Density and lattice parameter a for crystals of space group P6/mmm that contain silicon

The data cover 7 crystals of space group P6/mmm that contain silicon. Their density and lattice parameter a were computed in SevenNet at the SevenNet-l3i5 level.

```json
[
  {"crystal": "CoSi2", "density (g/cm³)": 5.6, "a (Å)": 3.96},
  {"crystal": "NaRu3Si2", "density (g/cm³)": 6.5, "a (Å)": 5.63},
  {"crystal": "LaIr3Si2", "density (g/cm³)": 12.5, "a (Å)": 5.63},
  {"crystal": "LaOs3Si2", "density (g/cm³)": 12.3, "a (Å)": 5.66},
  {"crystal": "LaRu3Si2", "density (g/cm³)": 8.1, "a (Å)": 5.74},
  {"crystal": "CaSi2", "density (g/cm³)": 2.6, "a (Å)": 4.07},
  {"crystal": "LiRu3Si2", "density (g/cm³)": 6.4, "a (Å)": 5.45}
]
```

The lattice parameter a and the density tend to rise together. Where the lattice parameter a is larger, the density is mostly higher too. LaRu3Si2 and LaIr3Si2 form an exception. The lattice parameter a of LaRu3Si2 is 5.74 Å, against 5.63 Å for LaIr3Si2. The density of LaRu3Si2 is 8.1 g/cm³, which is lower than the 12.5 g/cm³ of LaIr3Si2.

NaRu3Si2 and LaOs3Si2 have nearly the same lattice parameter a, at 5.63 Å and 5.66 Å. Their values of the density differ clearly, at 6.5 g/cm³ and 12.3 g/cm³. Split the table by whether the crystals contain lanthanum. The 3 that do have a mean density of 11.0 g/cm³. The others average 5.3 g/cm³. LaIr3Si2 has the highest density, with 12.5 g/cm³. CaSi2 has the lowest, with 2.6 g/cm³.